**Minimum direct gap, effective hole mass and effective electron mass for a set of crystals that contain potassium**

For this exercise I calculated the minimum direct gap, effective hole mass and effective electron mass of 7 crystals that contain potassium with r2SCAN, running Quantum ESPRESSO 7.5, and collected the results in the table below. All calculations start from structures relaxed with another method, PBEsol. The mean atomic mass column is taken from the formula, not from the calculations.

```
crystal	minimum direct gap (eV)	hole mass (mₑ)	electron mass (mₑ)	mean atomic mass (u)
RbK5Br6 (C2/m)	5.0	1.3	0.38	63.37
KLaHf2O6 (Amm2)	4.0	1.4	0.55	63.10
KLiS2 (P3m1)	1.7	1.2	0.64	27.54
KLaZr2O6 (Amm2)	4.1	1.4	0.67	45.64
K2WO4 (C2/m)	5.2	3.1	2.11	46.58
KN3 (P4/mmm)	4.0	2.0	0.70	20.28
RbK5I6 (C2/m)	4.6	1.1	0.34	86.86
```

As a rule, where the effective hole mass is larger, the effective electron mass is larger too. There are exceptions, such as RbK5Br6 and KLiS2: RbK5Br6 has the larger effective hole mass (1.3 mₑ against 1.2 mₑ), yet its effective electron mass is smaller (0.38 mₑ against 0.64 mₑ).